The table lists 11 crystals of space group I-4m2 with their mean nearest-neighbour distance and basal-plane lattice thermal conductivity at 300 K. We calculated these values with PET-OMat-S, using UPET.

```
crystal      mean nearest-neighbour distance (Å)  basal-plane lattice thermal conductivity at 300 K (W/(m K))
AlB2N3                                      1.65                                                          191
Al2BN3                                      1.77                                                           43
Ga3P2N                                      2.21                                                           29
GaB2SbAs2                                   2.24                                                           56
AlGa2As3                                    2.49                                                           29
MgZn2Se3                                    2.51                                                           13
Al2In3As5                                   2.58                                                           15
MgCd2Se3                                    2.64                                                            7
In3BiP2                                     2.66                                                            5
AlGa2In2Sb5                                 2.74                                                           11
GaIn2Bi3                                    2.90                                                            4
```

Crystals with a higher basal-plane lattice thermal conductivity at 300 K tend to have a smaller mean nearest-neighbour distance. The trend is not strict. GaB2SbAs2 and Al2BN3 run against this trend. GaB2SbAs2 has the higher basal-plane lattice thermal conductivity at 300 K (56 W/(m K) against 43 W/(m K)). Yet its mean nearest-neighbour distance is larger (2.24 Å against 1.77 Å). At 2.90 Å, GaIn2Bi3 shows the largest mean nearest-neighbour distance of the set. AlB2N3 shows the smallest, with 1.65 Å.